# Crystals of space group R3m: band gaps

The values in the table are computed ones: the band gaps of 12 crystals of space group R3m, from HSE06 runs in VASP. The crystal structures were relaxed beforehand with PBEsol, a different method from the one used for these values. The mean atomic mass is included for reference and is simply worked out from the formula of each crystal.

```
crystal     mean atomic mass (u)  band gap (eV)
Ti2GeSnO8                  34.59          5.387
TiGeSn2O8                  40.49          4.306
B4Sb2AsP                   49.08          1.113
Al3GaSbAs3                 62.15          1.346
Al4InSb5                   83.15          1.579
MgZnTe2                    86.22          2.317
GaInSbAs                   95.31          0.580
YInTeSe                   102.57          0.511
In2SbAs                   106.58          0.000
MgPbTeSe                  109.52          0.901
MgCd4Te5                  111.19          1.764
BiSbSe3                   113.53          0.262
```

Ti2GeSnO8 has the largest band gap in the table, at 5.387 eV, and In2SbAs has the smallest band gap, at 0.000 eV. Crystals with a higher mean atomic mass tend to have a smaller band gap, though this is not a strict rule. An example that breaks the trend is MgCd4Te5, which has a higher mean atomic mass than GaInSbAs (111.19 u and 95.31 u) but a band gap that is larger (1.764 eV and 0.580 eV). We see the same kind of deviation for MgZnTe2 relative to B4Sb2AsP. Its mean atomic mass is higher (86.22 u, compared with 49.08 u for B4Sb2AsP), and still its band gap is larger, at 2.317 eV as opposed to 1.113 eV. For the 6 crystals that contain antimony, the band gap averages 0.813 eV, compared with 2.531 eV for all the others.